Crystals of space group I4/mmm, calculated volume per atom, minimum optical phonon frequency, density and net spin moment per atom

The table lists volume per atom, minimum optical phonon frequency, density and net spin moment per atom for 12 crystals of space group I4/mmm. All values were calculated with PBE in the unnamed code.

```
crystal    volume per atom (Å³)  min. optical phonon at Γ (cm⁻¹)  density (g/cm³)  net moment per atom (μB)
Mn2Au                    15.341                           113.81            11.07                      2.33
Co2Au                    13.426                            99.84            12.98                      1.15
GdNi2Ge2                 16.523                            61.89             8.44                      1.44
TiAl2Ni                  14.196                           141.62             4.69                      0.26
BaMnBiSb                 31.685                            14.80             6.85                      0.00
Fe4Co3Ni                 11.536                           113.17             8.26                      2.14
FeCo2                    11.216                           153.45             8.57                      1.92
Mn2Ni                    10.930                           160.19             8.54                      0.81
FePt2                    14.563                            83.73            16.95                      1.20
Ni2Pt                    12.646                           132.82            13.68                      0.56
BaMnBiAs                 28.905                            36.83             6.84                      0.00
RbK2Mn2F7                16.716                            58.69             3.37                      0.83
```

The highest minimum optical phonon frequency is found for Mn2Ni, with 160.19 cm⁻¹. The lowest is found for BaMnBiSb, with 14.80 cm⁻¹. The volume per atom and the minimum optical phonon frequency tend to move in opposite directions in this table. TiAl2Ni and Fe4Co3Ni go against this tendency. TiAl2Ni has the larger volume per atom of the two (14.196 Å³ against 11.536 Å³). Yet its minimum optical phonon frequency is higher: 141.62 cm⁻¹ against 113.17 cm⁻¹. Of the crystals listed, 5 contain nickel. Their mean minimum optical phonon frequency is 121.94 cm⁻¹, against 80.16 cm⁻¹ for the others. These calculations do not tell us whether each crystal can be made. Some of them exist only on paper.